Calculations with r2SCAN in VASP 6.6.1 supplied the maximum atomic spin moment and band gap on the k-point mesh of the 10 crystals of space group C2/m shown in the table. Before these calculations, the structures had been relaxed using PBE+U. A gap below 0.1 eV counts as zero. Calculations of this kind do not establish whether all of these crystals can be synthesized, and some of them exist only as theoretical structures.

```
crystal       max. spin moment of an atom (μB)  gap on the k-point mesh (eV)
K2CoTe2O6                                 2.70                           1.8
Na3Fe2BiO6                                4.07                           1.6
Li3Mn2InO6                                3.72                           1.3
CsKVF5                                    1.85                           1.2
RbKCoF5                                   3.20                           1.2
KCoW2O8                                   3.12                           1.0
Mn4Co3O8                                  4.45                           0.8
Mn3OF5                                    4.64                           0.6
K2MnF5                                    3.75                           0.0
Na2Ti4Cr2O13                              2.17                           0.0
```

The maximum atomic spin moment ranges from 1.85 μB for CsKVF5 to 4.64 μB for Mn3OF5. The band gap on the k-point mesh does not follow the maximum atomic spin moment in any evident manner here. Averaged over the 4 crystals that contain manganese, the maximum atomic spin moment is 4.14 μB, compared with 2.85 μB for the remaining entries.